We ran PBE calculations in CP2K for 9 crystals of three elements and report their maximum atomic spin moment and density of states near the Fermi level in the following table. We did not relax the structures with the same method: that step was done with PBEsol.

| crystal | max. spin moment of an atom (μB) | DOS within 0.2 eV of the Fermi level (states/eV per atom) |
|---|---|---|
| V4Co4N (Imm2) | 0.000 | 1.3 |
| BaMn2Sb2 (I4/mmm) | 4.074 | 0.8 |
| GaNiO3 (R-3) | 0.808 | 0.7 |
| CrNiTe2 (P-3m1) | 3.368 | 0.6 |
| MnRu2Ge (Heusler) | 3.244 | 0.6 |
| FeRu2Si (Heusler) | 3.039 | 0.6 |
| MnRu2Si (Heusler) | 3.093 | 0.6 |
| Mg4ReN4 (P-43m) | 1.538 | 0.4 |
| TiSbO3 (P4mm) | 0.793 | 0.3 |

We see no clear connection between the maximum atomic spin moment and the density of states near the Fermi level among these crystals.